A table of density of states near the Fermi level and work function for films with (11-20) faces

The table below lists density of states near the Fermi level and work function for 8 films with (11-20) faces. All values were calculated with vdW-DF-C09 in SIESTA. The crystal structures were relaxed beforehand with PBEsol.

\begin{tabular}{lrrrr}
\hline
crystal & crystal structure & film & DOS within 0.2 eV of the Fermi level (states/eV per atom) & work function (eV) \\
\hline
LiCdO2(11-20) & R-3m & 6.4 Å & 0.8 & 5.518 \\
ZnSiBiAs(11-20) & R3m & 6.2 Å & 0.5 & 4.718 \\
CoNiSi4(11-20) & R-3m & 3.8 Å & 0.5 & 4.619 \\
MoP(11-20) & WC type & 6.4 Å & 0.8 & 4.593 \\
CoCu2Ag(11-20) & P-6m2 & 7.8 Å & 0.7 & 4.294 \\
HfMoN2(11-20) & P-6m2 & 5.9 Å & 0.9 & 3.746 \\
ZrHfN2(11-20) & P-6m2 & 9.4 Å & 0.5 & 3.319 \\
CaMgSi(11-20) & P-6m2 & 4.6 Å & 0.6 & 2.539 \\
\hline
\end{tabular}

The density of states near the Fermi level does not follow the work function in any obvious way here. CoNiSi4(11-20) and MoP(11-20) have nearly the same work function (4.619 eV and 4.593 eV) but clearly different densities of states near the Fermi level (0.5 states/eV per atom and 0.8 states/eV per atom). In this set, the work function spans 2.539 eV (CaMgSi(11-20)) to 5.518 eV (LiCdO2(11-20)).